## Crystals of space group I-4, electronic permittivity and Young's modulus

The table lists electronic permittivity and Young's modulus for 11 crystals of space group I-4, all computed with PBEsol in VASP 6.6.1.

| crystal | electronic relative permittivity | Young's modulus (GPa) |
|---|---|---|
| BaSrHfTiO6 | 5.39 | 254.07 |
| Zn2InPN4 | 5.98 | 217.64 |
| ScAl2GaN4 | 5.70 | 204.22 |
| Mg2SiSnN4 | 5.22 | 196.88 |
| ZrHfTiGeO8 | 5.43 | 137.81 |
| ZrHfTiSiO8 | 5.27 | 121.42 |
| Ba2WTeO8 | 3.60 | 64.91 |
| BaW2PbO8 | 4.29 | 63.77 |
| BeTeO4 | 3.17 | 40.97 |
| RbKTc2O8 | 2.78 | 26.21 |
| MgSO4 | 1.97 | 18.85 |

The highest Young's modulus belongs to BaSrHfTiO6 (254.07 GPa) and the lowest to MgSO4 (18.85 GPa). Where the Young's modulus is higher, the electronic permittivity is mostly higher as well. One exception is BaSrHfTiO6. Its Young's modulus is higher than that of ScAl2GaN4 (254.07 GPa vs 204.22 GPa), but its electronic permittivity is lower (5.39 vs 5.70). The Young's modulus averages 206.25 GPa over the 3 crystals that contain nitrogen and 91.00 GPa over the rest.